On the band gap and ionisation energy of sheets that contain cadmium

Collected below are the band gap and ionisation energy of 9 sheets that contain cadmium, obtained from HSE06@PBE calculations carried out with GPAW. Relaxation of the crystal structures had been carried out with r2SCAN+D3(BJ) before the present calculations.

```json
[
  {"crystal": "CdI2", "form": "2 layers", "band gap (eV)": 3.2, "ionisation energy (eV)": 6.86},
  {"crystal": "Cd3Br4Cl2", "form": "2 layers", "band gap (eV)": 4.3, "ionisation energy (eV)": 8.12},
  {"crystal": "CdCl2", "form": "2 layers", "band gap (eV)": 5.1, "ionisation energy (eV)": 8.91},
  {"crystal": "CdGeBr6", "form": "2 layers", "band gap (eV)": 2.5, "ionisation energy (eV)": 7.72},
  {"crystal": "MgCdH4O4", "form": "2 layers", "band gap (eV)": 4.1, "ionisation energy (eV)": 5.38},
  {"crystal": "CdBr2", "form": "turned 180°, Br over Br", "band gap (eV)": 4.2, "ionisation energy (eV)": 7.97},
  {"crystal": "CdH2O2", "form": "4 layers", "band gap (eV)": 3.5, "ionisation energy (eV)": 5.56},
  {"crystal": "ZnCdH4O4", "form": "single layer", "band gap (eV)": 4.0, "ionisation energy (eV)": 5.53},
  {"crystal": "CdMoTeO6", "form": "2 layers", "band gap (eV)": 4.6, "ionisation energy (eV)": 8.86}
]
```

A higher ionisation energy generally goes along with a larger band gap in this table. A comparison of CdGeBr6 with MgCdH4O4 runs the other way. With 7.72 eV against 5.38 eV, the ionisation energy of CdGeBr6 is higher, while its band gap, 2.5 eV against 4.1 eV, is smaller. A further exception is provided by CdI2 and ZnCdH4O4. Although CdI2 has the higher ionisation energy (6.86 eV against 5.53 eV), its band gap is smaller than that of ZnCdH4O4 (3.2 eV against 4.0 eV).